**Table of minimum direct gaps for crystals that contain bismuth**

The table below lists the minimum direct gaps of 11 crystals that contain bismuth, as calculated with HSE03 in the unnamed code. Prior to these calculations, PBE+D3(BJ) had been used to relax the crystal structures. The mean atomic mass did not come from the calculations. It was obtained directly from the formula of each crystal.

| crystal | structure | minimum direct gap (eV) | mean atomic mass (u) |
|---|---|---|---|
| BiSbTe3 | R3m | 0.3 | 142.7 |
| Bi3SbTe3Se3 | Pm | 0.6 | 136.8 |
| Bi3SbTe3Se3 | R3m | 0.4 | 136.8 |
| LaBiTe2O | P4/nmm | 0.9 | 123.8 |
| Sc2Bi2Te3Se3 | Cm | 0.8 | 112.8 |
| Bi4Se3O3 | C2 | 1.2 | 112.1 |
| BiSb3Te2Se3S | Cm | 0.7 | 109.8 |
| LaBiSe2O | P4/nmm | 1.1 | 104.4 |
| Bi4S3O3 | C2 | 1.8 | 98.0 |
| LaBiS2O | P4/nmm | 1.2 | 85.6 |
| CaBiS2F | P4/nmm | 1.1 | 66.4 |

No crystal in the table exceeded Bi4S3O3 in minimum direct gap (1.8 eV), and none fell below BiSbTe3 (0.3 eV). The minimum direct gap and the mean atomic mass generally moved in opposite directions: a larger minimum direct gap mostly went with a lower mean atomic mass. This tendency did not hold for LaBiTe2O and BiSb3Te2Se3S. Although LaBiTe2O had the larger minimum direct gap (0.9 eV against 0.7 eV), its mean atomic mass of 123.8 u was higher than the 109.8 u of BiSb3Te2Se3S. Bi4Se3O3 and LaBiSe2O formed another exception. Even though Bi4Se3O3 showed a larger minimum direct gap than LaBiSe2O (1.2 eV and 1.1 eV), the mean atomic mass calculated for Bi4Se3O3, 112.1 u, was higher than the 104.4 u calculated for LaBiSe2O. The 6 crystals that contain tellurium had a mean minimum direct gap of 0.6 eV, compared with 1.3 eV for the others. Along the series LaBiS2O 1.2 eV, LaBiSe2O 1.1 eV, LaBiTe2O 0.9 eV, where one element was exchanged for its heavier neighbour in the group, the minimum direct gap fell throughout.